**Table of density of states near the Fermi level and work function for films that contain sulfur**

For 11 films that contain sulfur, the table gives the density of states near the Fermi level and work function as calculated with PBE in GPAW 26.7.0. Before these calculations, the structures were relaxed with PBEsol.

| crystal | crystal structure | film | DOS within 0.2 eV of the Fermi level (states/eV per atom) | work function (eV) |
|---|---|---|---|---|
| LuS(001) | rock salt | 15.9 Å | 0.34 | 2.46 |
| IrS2(001) | Pa-3 | 11.3 Å | 0.37 | 5.05 |
| PtReTe2S2(110) | Imm2 | 15.3 Å | 0.40 | 4.98 |
| CuAsS(001) | – | 11 Å, As at the surface | 0.42 | 4.80 |
| PtS2(001) | Pnnm | 9.2 Å | 0.51 | 4.95 |
| TaInS2(11-20) | P-6m2 | 8.2 Å | 0.55 | 4.09 |
| MnS(001) | rock salt | 14.9 Å | 0.56 | 4.02 |
| NiCuSe2S2(110) | P2/m | 5.8 Å | 0.59 | 5.02 |
| InAgTeS(11-20) | R3m | 5.9 Å | 0.61 | 4.71 |
| Ti3Se2S(100) | – | 10 Å, S at the surface | 0.80 | 4.70 |
| TiS(11-20) | WC type | 8.1 Å | 0.86 | 3.64 |

Between work function and density of states near the Fermi level, the values in the table reveal no clear connection. With 0.86 states/eV per atom, TiS(11-20) has the highest density of states near the Fermi level of all, while the density of states near the Fermi level of LuS(001), 0.34 states/eV per atom, is the lowest in the table. For IrS2(001) and NiCuSe2S2(110), the work function is almost the same (5.05 eV and 5.02 eV), while the density of states near the Fermi level is 0.37 states/eV per atom for the first and 0.59 states/eV per atom for the second.